For 13 rhenium-doped crystals that contain oxygen we ran r2SCAN calculations in the unnamed plane-wave code. The table shows the resulting gap between filled and empty levels, distance to the site's neighbours and change in volume per atom.

| crystal | crystal structure | defect | gap between filled and empty levels (eV) | mean distance to neighbours (Å) | change in volume (%) |
|---|---|---|---|---|---|
| LiNbO3 | R3c | Re-doped, cell of 40 atoms | 0.081 | 1.96 | −0.7 |
| MgO | rock salt | Re-doped, cell of 54 atoms | 0.000 | 2.18 | 0.7 |
| TaInO4 | P2/c | Re-doped, cell of 24 atoms | 0.695 | 1.97 | −0.2 |
| HfO2 | P4_2/nmc | Re-doped, cell of 48 atoms | 0.589 | 1.99 | −0.9 |
| LaNbO4 | I4_1/a | Re-doped, cell of 48 atoms | 1.287 | 1.85 | 0.0 |
| Ta2O5 | Cmmm | Re-doped, cell of 28 atoms | 0.000 | 1.95 | −0.6 |
| ScTaO4 | P2/c | Re-doped, cell of 24 atoms | 0.568 | 1.98 | −0.2 |
| SrTiO3 | I4/mcm | Re-doped, cell of 40 atoms | 0.427 | 1.98 | 0.7 |
| SiO2 | P4_2/mnm | Re-doped, cell of 48 atoms | 0.574 | 1.95 | 2.6 |
| PbTiO3 | P4mm | Re-doped, cell of 40 atoms | 0.494 | 2.45 | 0.1 |
| TaNO | C2/m | Re-doped, cell of 36 atoms | 0.428 | 2.02 | −0.2 |
| ZrO2 | P4_2/nmc | Re-doped, cell of 48 atoms | 0.556 | 1.98 | −1.0 |
| Bi2SeO2 | I4/mmm | Re-doped, cell of 45 atoms | 0.179 | 1.93 | 1.5 |

The largest change in volume per atom in the table belongs to Re-doped SiO2 (2.6 %). The smallest change in volume per atom belongs to Re-doped ZrO2 (−1.0 %). Sorting by change in volume per atom does not bring any clear order into distance to the site's neighbours for this set.